### Maximum atomic spin moment and gap between filled and empty levels: values for point defects in crystals that contain oxygen

For each of 10 point defects in crystals that contain oxygen, the table records the maximum atomic spin moment and gap between filled and empty levels as calculated with r2SCAN+rVV10 in VASP. The geometries were taken from an earlier relaxation with r2SCAN.

| crystal | crystal structure | defect | max. spin moment of an atom (μB) | gap between filled and empty levels (eV) |
|---|---|---|---|---|
| MnCO3 | R-3c | C vacancy, cell of 39 atoms | 4.565 | 0.0 |
| Cu2O | Pn-3m | Ru-doped, cell of 24 atoms | 1.895 | 0.1 |
| SiO2 | P2_13 | Si vacancy (site 1 of 2), cell of 23 atoms | 0.742 | 0.0 |
| Ca3WO6 | P2_1/c | 4.17% Cl | 0.631 | 0.2 |
| TiSi3O8 | P2/m | 12.5% N | 0.600 | 1.4 |
| BeO | P4_2/mnm | Be vacancy, cell of 31 atoms | 0.403 | 0.0 |
| GeSn3O8 | Immm | P-doped, cell of 24 atoms | 0.399 | 0.7 |
| ScAsO4 | I4_1/amd | 25% Si | 0.196 | 0.0 |
| Na3SbO4 | P-43n | Sn-doped, cell of 32 atoms | 0.178 | 0.0 |
| YClO | P4/nmm | Cl vacancy, cell of 23 atoms | 0.065 | 0.6 |

Across the table, the gap between filled and empty levels does not follow the maximum atomic spin moment in any evident way.